A table of density of states near the Fermi level and volume per atom for crystals of space group P4/mmm that contain bismuth

Each row of the table below is one of 7 crystals of space group P4/mmm that contain bismuth. The columns give the density of states near the Fermi level and volume per atom, which we calculated with r2SCAN in VASP 6.6.1.

```
crystal    DOS within 0.2 eV of the Fermi level (states/eV per atom)  volume per atom (Å³)
Ba2TaBiO6                                                       0.09                  15.9
Sr2TaBiO6                                                       0.10                  15.3
Sr2NbBiO6                                                       0.12                  15.2
NaBiTe2                                                         0.16                  31.7
BaPd2Bi2                                                        0.44                  27.8
InTl2Bi3                                                        0.45                  31.5
NaRu2BiO6                                                       0.47                  11.9
```

We also compared the density of states near the Fermi level with the volume per atom, but in this table the two showed no clear relation. The highest density of states near the Fermi level in the table belonged to NaRu2BiO6, with 0.47 states/eV per atom, and the lowest to Ba2TaBiO6, with 0.09 states/eV per atom. Among the crystals, 4 contain oxygen. Their mean density of states near the Fermi level was 0.20 states/eV per atom, while the others had a mean density of states near the Fermi level of 0.35 states/eV per atom.